**Defect formation energy and gap between filled and empty levels of point defects in crystals that contain tungsten**

Listed here are 12 point defects in crystals that contain tungsten together with their defect formation energy and gap between filled and empty levels, which were obtained from PBEsol calculations in SIESTA.

\begin{tabular}{lrrrr}
\hline
crystal & crystal structure & defect & defect formation energy (eV) & gap between filled and empty levels (eV) \\
\hline
Rb2WO4 & C2/m & O vacancy (site 1 of 3), cell of 27 atoms & 5.12 & 2.377 \\
WSe2 & – & Se vacancy, sheet, cell of 35 atoms & 2.00 & 1.281 \\
W2SnSe2S4 & – & W vacancy (next to 3 S and 3 Se), sheet, cell of 26 atoms & 4.49 & 0.364 \\
WMoPb2O8 & I-4 & H interstitial, cell of 25 atoms & 0.84 & 0.339 \\
Cr2WSi6 & C222 & Cr-on-W antisite, cell of 36 atoms & -0.26 & 0.169 \\
WTe2 & – & Te-on-W antisite, sheet, cell of 36 atoms & 3.26 & 0.047 \\
W3MoO12 & P4mm & Mo-on-W antisite (site 3 of 3), cell of 32 atoms & 0.97 & 0.035 \\
W2MoSi6 & C222 & Mo vacancy, cell of 35 atoms & 2.86 & 0.000 \\
WMoO6 & P4mm & O vacancy (next to 1 W), cell of 31 atoms & 3.46 & 0.000 \\
LiAlW2O8 & P2 & W interstitial, cell of 25 atoms & 2.41 & 0.000 \\
HfWTe3S & – & W vacancy, sheet, cell of 35 atoms & 1.85 & 0.000 \\
WO3 & P2\_1/c & O vacancy (site 1 of 6), cell of 31 atoms & 4.22 & 0.000 \\
\hline
\end{tabular}

For these entries, knowing the gap between filled and empty levels does not allow the defect formation energy to be judged in any clear way.